This table covers 10 crystals that contain rhodium and gives density of states near the Fermi level, mean nearest-neighbour distance and density for each. The values come from r2SCAN calculations run in the unnamed code.

\begin{tabular}{lrrrr}
\hline
crystal & structure & DOS within 0.2 eV of the Fermi level (states/eV per atom) & mean nearest-neighbour distance (Å) & density (g/cm³) \\
\hline
Ag6RhIr & P-6m2 & 0.78 & 2.8247 & 11.94 \\
Cu6PtRh & P-6m2 & 0.52 & 2.5635 & 11.44 \\
CuRh2Mo2 & I4mm & 0.73 & 2.6622 & 10.96 \\
BaRh2 & cubic Laves & 1.12 & 2.9385 & 9.39 \\
Al3Rh5 & Cmmm & 0.53 & 2.5617 & 9.14 \\
ZrRh & CsCl type & 0.88 & 2.8401 & 9.14 \\
PdRhO2 & R-3m & 0.15 & 2.0049 & 8.32 \\
ThRhSi3 & I4mm & 0.32 & 2.5222 & 7.93 \\
Al2CuRh & Heusler & 0.33 & 2.5756 & 6.96 \\
Al3Rh & P6\_3/mmc & 0.17 & 2.5018 & 5.03 \\
\hline
\end{tabular}

No crystal in the table exceeds Ag6RhIr in density, at 11.94 g/cm³. None falls below Al3Rh, at 5.03 g/cm³. Crystals with a higher density of states near the Fermi level tend to have a higher density.

One exception is ZrRh. Its density of states near the Fermi level is higher than that of Cu6PtRh, 0.88 states/eV per atom against 0.52 states/eV per atom. Yet its density is lower, 9.14 g/cm³ against 11.44 g/cm³. Here too the tendency fails. The density of states near the Fermi level of BaRh2 (1.12 states/eV per atom) is higher than that of Ag6RhIr (0.78 states/eV per atom), but the density of BaRh2 (9.39 g/cm³) is lower than that of Ag6RhIr (11.94 g/cm³). The crystals that contain aluminium, 3 of them, have a mean density of 7.04 g/cm³. For those that do not, it is 9.87 g/cm³.